The table lists the formation energy, elastic constant C33 and Poisson's ratio of 15 crystals that contain molybdenum, calculated with MACE-MPA-0 in MACE 0.3.16.

```
crystal,structure,formation energy (eV/atom),C33 (GPa),Poisson's ratio
MoSiC2,P6_3mc,0.131,303.16,0.2743
WMo3N4,P-3m1,-0.372,900.43,0.2873
FePt2Mo,P4/mmm,-0.281,411.72,0.2921
TiNb2MoN4,P-3m1,-0.962,701.18,0.3002
TaMo3N4,P-3m1,-0.543,815.25,0.3054
Pd4Mo,I4/m,-0.091,258.09,0.3206
Nb3Mo3C4,P4mm,-0.279,510.13,0.3224
Nb3CrMoN5,P3m1,-0.768,722.64,0.3225
Ti2Co7Mo4,R3m,-0.135,337.31,0.3272
VMoN2,R-3m,-0.601,323.84,0.3403
Al2Mo,P6/mmm,-0.137,369.63,0.3445
Nb2MoCN2,P-6m2,-0.553,625.97,0.3531
TiTaMo2,P4mm,-0.085,291.42,0.3576
Cr4MoN5,R-3m,-0.352,205.52,0.3599
AgMo,WC type,0.548,260.57,0.4220
```

Of all crystals listed, AgMo has the highest formation energy (0.548 eV/atom), while TiNb2MoN4 has the lowest formation energy (-0.962 eV/atom). The formation energy mostly decreases as the elastic constant C33 increases, so a higher elastic constant C33 usually means a lower formation energy. MoSiC2 and Cr4MoN5 run against this tendency. MoSiC2 has the higher elastic constant C33 of the two (303.16 GPa against 205.52 GPa), yet its formation energy is higher (0.131 eV/atom against -0.352 eV/atom). The 7 crystals that contain nitrogen have a mean formation energy of -0.593 eV/atom, compared with -0.041 eV/atom for the others. With elastic constant C33 values of 258.09 GPa and 260.57 GPa, Pd4Mo and AgMo are close in elastic constant C33. Their formation energy values, -0.091 eV/atom and 0.548 eV/atom, are clearly apart. The calculations say nothing about whether each of these crystals can be made. Several exist only on paper.